Minimum direct gap and energy above the bulk of sheets that contain oxygen

Each row is one of 6 sheets that contain oxygen. The columns give the minimum direct gap and energy above the bulk. These are calculated values (rVV10, Quantum ESPRESSO 7.5).

| crystal | form | minimum direct gap (eV) | energy above the bulk (J/m²) |
|---|---|---|---|
| SnO | 3 layers | 2.3 | 0.4 |
| WMoO6 | 2 layers | 1.7 | 0.5 |
| PbO | 2 layers | 2.1 | 0.5 |
| SnPb5O6 | 2 layers | 1.7 | 0.5 |
| SnPb3O4 | 3 layers | 0.9 | 0.6 |
| Pt4SeS3O4 | single layer | 1.1 | 0.9 |

Crystals with a larger minimum direct gap tend to have a lower energy above the bulk. The trend is not strict. For Pt4SeS3O4 the minimum direct gap is 1.1 eV, for SnPb3O4 it is 0.9 eV. So Pt4SeS3O4 has the larger minimum direct gap. But the energy above the bulk of Pt4SeS3O4 (0.9 J/m²) is higher than that of SnPb3O4 (0.6 J/m²). SnO has the largest minimum direct gap in the table, with 2.3 eV. SnPb3O4 has the smallest minimum direct gap, with 0.9 eV.